### Table of density of states near the Fermi level, volume per atom and density for crystals of space group R-3m

For 9 crystals of space group R-3m, we calculated the density of states near the Fermi level, volume per atom and density with r2SCAN, using VASP. The results are collected in the table. The mean atomic mass in the table is not a result of the calculations. It follows directly from the chemical formula.

| crystal | DOS within 0.2 eV of the Fermi level (states/eV per atom) | volume per atom (Å³) | mean atomic mass (u) | density (g/cm³) |
|---|---|---|---|---|
| TiPt | 1.26 | 15.8 | 121 | 12.770 |
| Al4NiRhMo2 | 0.93 | 13.8 | 58 | 6.922 |
| Nb2SiC | 0.60 | 14.2 | 56 | 6.610 |
| WMo3 | 0.52 | 15.8 | 118 | 12.421 |
| AgAuO2 | 0.42 | 15.2 | 84 | 9.170 |
| Cu | 0.29 | 11.5 | 64 | 9.192 |
| Cd4SnTe5 | 0.14 | 28.8 | 121 | 6.950 |
| HfTiC2 | 0.13 | 11.3 | 63 | 9.171 |
| AlInO2 | 0.10 | 11.5 | 43 | 6.251 |

- If you compare the volume per atom and the mean atomic mass column, you will see that a larger volume per atom mostly goes with a higher mean atomic mass.
- One exception is Nb2SiC, whose volume per atom of 14.2 Å³ is larger than the 11.5 Å³ of Cu, whilst its mean atomic mass, 56 u, is lower than 64 u.
- The largest volume per atom in the table belongs to Cd4SnTe5 and the smallest volume per atom to HfTiC2.